Calculated gap between filled and empty levels and maximum atomic spin moment are tabulated for 7 point defects in crystals that contain silicon. Calculations were done with r2SCAN in VASP. The crystal structures had been relaxed with a different method, LDA, before these calculations.

```
crystal    crystal structure                                      defect  gap between filled and empty levels (eV)  max. spin moment of an atom (μB)
Si3N4                   P31c                   C-doped, cell of 28 atoms                                       1.7                             0.389
Si2GeN4               P2_1/m                   C-doped, cell of 28 atoms                                       1.2                             0.398
SiO2                  P3_221                  Sb-doped, cell of 27 atoms                                       1.1                             0.235
Si5GeN8                  I-4  Si vacancy (site 2 of 2), cell of 55 atoms                                       1.0                             0.452
Mg2SiSnN4                I-4                Sn vacancy, cell of 31 atoms                                       0.8                             0.566
SiGeN2O                   Cc                                      25% Al                                       0.0                             0.201
SnSiO4                  Cmmm                Si vacancy, cell of 23 atoms                                       0.0                             0.526
```

The 3 crystals that contain oxygen have a mean gap between filled and empty levels of 0.4 eV, the others a mean of 1.2 eV. The gap between filled and empty levels and the maximum atomic spin moment vary independently of each other in this set, as far as can be seen.